Crystals of space group P3 that contain silicon: lattice parameter c, elastic constant C33 and shear modulus

The table below lists 6 crystals of space group P3 that contain silicon. For each crystal it gives the lattice parameter c, elastic constant C33 and shear modulus. All values were calculated with PET-OMAD-S in UPET 0.3.1.

```json
[
  {"crystal": "Hf4Ta5VSi6", "c (Å)": 5.21, "C33 (GPa)": 338.9, "shear modulus (GPa)": 79.90},
  {"crystal": "Hf4Ta5MoSi6", "c (Å)": 5.25, "C33 (GPa)": 348.8, "shear modulus (GPa)": 79.68},
  {"crystal": "Si3Ge3N8", "c (Å)": 5.80, "C33 (GPa)": 375.3, "shear modulus (GPa)": 106.80},
  {"crystal": "Hf4Ta5NbSi6", "c (Å)": 5.28, "C33 (GPa)": 325.9, "shear modulus (GPa)": 77.22},
  {"crystal": "Si5Ge7", "c (Å)": 6.47, "C33 (GPa)": 161.1, "shear modulus (GPa)": 45.49},
  {"crystal": "Hf4TiTa5Si6", "c (Å)": 5.25, "C33 (GPa)": 320.9, "shear modulus (GPa)": 77.13}
]
```

Now compare the shear modulus with the elastic constant C33. Crystals with a higher shear modulus mostly have a higher elastic constant C33 as well. This is a tendency, not a strict rule. Be careful with this trend. For Hf4Ta5VSi6, the shear modulus is 79.90 GPa and the elastic constant C33 is 338.9 GPa. For Hf4Ta5MoSi6, the shear modulus is 79.68 GPa and the elastic constant C33 is 348.8 GPa. Here the higher shear modulus comes with an elastic constant C33 that is lower.

A calculation does not prove that a crystal can be made. Some of these crystals exist only on paper.